Worked example: Fermi velocities of crystals of space group P-6m2 that contain arsenic

For this exercise we take 7 crystals of space group P-6m2 that contain arsenic and tabulate their Fermi velocities, values that were calculated with PBE using GPAW. The crystal structures used here had been relaxed beforehand with another method, PBEsol. The mean atomic mass is fixed by the formula, so it is not among the calculated results.

| crystal | mean atomic mass (u) | mean Fermi velocity (×10⁵ m/s) |
|---|---|---|
| Pt2SbAs | 146.71 | 6.86 |
| Mo2AsP | 74.45 | 5.69 |
| Nb2AsP | 72.93 | 3.11 |
| ZnCdAsCl | 72.04 | 4.08 |
| Fe2AsBr | 66.63 | 2.19 |
| Co2AsP | 55.94 | 4.90 |
| Fe2AsCl | 55.52 | 2.01 |

The Fermi velocity is highest for Pt2SbAs, at 6.86 ×10⁵ m/s, and lowest for Fe2AsCl, at 2.01 ×10⁵ m/s. The mean atomic mass and the Fermi velocity tend to rise together: where the mean atomic mass is higher, the Fermi velocity is usually higher too.

A case that runs against it is Nb2AsP, whose mean atomic mass of 72.93 u exceeds the 55.94 u of Co2AsP, while its Fermi velocity of 3.11 ×10⁵ m/s is lower than the value for Co2AsP, 4.90 ×10⁵ m/s. The crystals Co2AsP and Fe2AsCl have nearly the same mean atomic mass, 55.94 u and 55.52 u, yet their Fermi velocity differs clearly: 4.90 ×10⁵ m/s against 2.01 ×10⁵ m/s.